For 13 crystals of space group P4/mmm we calculated elastic constant C11 and volume per atom with PET-OMAD-S, using UPET, and collected the results in the table.

```
crystal      C11 (GPa)  volume per atom (Å³)
TiAl6W             175                15.117
Cd2Sn2TeSe3        117                25.378
Sr2ScNbO6          329                13.142
Ta2Al5Cu           202                15.342
TaAu               280                16.868
Zn2Sn2TeSe3        122                23.453
Hg2Ir              221                20.867
MgZr2N3Cl          381                13.506
Sc6SnB2Sb          204                19.369
GeSnS2             104                21.416
InAu2Bi3            75                24.709
Cu2AgAu            194                14.082
ScInN2             369                11.914
```

For the volume per atom, the two ends of the table are ScInN2 at 11.914 Å³ and Cd2Sn2TeSe3 at 25.378 Å³. There is a tendency for the elastic constant C11 to be lower in crystals whose volume per atom is larger. The tendency does not hold for Hg2Ir and TiAl6W. The volume per atom of Hg2Ir is larger, at 20.867 Å³ against 15.117 Å³, but its elastic constant C11 is higher: 221 GPa against 175 GPa.